## Calculated substitution energy, distance to the site's neighbours and change in volume per atom of iodine-doped crystals

Below are 16 iodine-doped crystals with their substitution energy, distance to the site's neighbours and change in volume per atom. We computed them with PET-OMat-S+D3(BJ), using UPET 0.3.1.

```
crystal      crystal structure                     defect  substitution energy (eV)  mean distance to neighbours (Å)  change in volume (%)
InSbTe2Se                  R3m  I-doped, cell of 35 atoms                     -0.62                             3.28                 1.766
ZrHfS4                   P-3m1  I-doped, cell of 24 atoms                      0.44                             2.93                 2.654
GaS                   P6_3/mmc  I-doped, cell of 32 atoms                      1.13                             2.73                 2.715
Ga3InSe3S                 P3m1  I-doped, cell of 32 atoms                      0.59                             2.78                 1.805
Zr2SeS3                   P3m1  I-doped, cell of 24 atoms                      0.43                             2.94                 2.662
W3MoSe6S2                 P3m1  I-doped, cell of 36 atoms                      1.25                             2.76                 2.047
ZrSnS4                    P3m1  I-doped, cell of 36 atoms                      0.32                             3.01                 1.867
ZnSe2                     Pa-3  I-doped, cell of 24 atoms                      0.58                             2.80                 2.223
Ga3InSe2S2                P3m1  I-doped, cell of 32 atoms                      0.86                             2.91                 2.868
Mg2Zn2HgSe5              I-4m2  I-doped, cell of 50 atoms                      0.61                             2.89                 1.337
InSe                     P-6m2  I-doped, cell of 32 atoms                      0.41                             2.97                 1.729
WMoSe3S                   P3m1  I-doped, cell of 24 atoms                      1.33                             2.75                 1.917
Mo2TeSeS2                 P3m1  I-doped, cell of 24 atoms                      0.49                             2.72                 0.101
Al2Se3                      Cc  I-doped, cell of 30 atoms                      0.54                             2.63                 1.038
ZnHgSeS                   Pmm2  I-doped, cell of 32 atoms                      0.11                             2.90                 2.035
WMoSe2S2                  P3m1  I-doped, cell of 36 atoms                      1.07                             2.73                 1.227
```

The substitution energy is highest for I-doped WMoSe3S, with 1.33 eV, and lowest for I-doped InSbTe2Se, with -0.62 eV. Crystals with a higher substitution energy mostly have a smaller distance to the site's neighbours. I-doped W3MoSe6S2 is an exception. Its substitution energy is higher than that of I-doped Al2Se3 (1.25 eV against 0.54 eV), but its distance to the site's neighbours is larger (2.76 Å against 2.63 Å). The 3 crystals that contain tungsten have a mean substitution energy of 1.22 eV. For the others, the mean is 0.45 eV.

We treat the defects as neutral. Atoms are exchanged with the pure elements.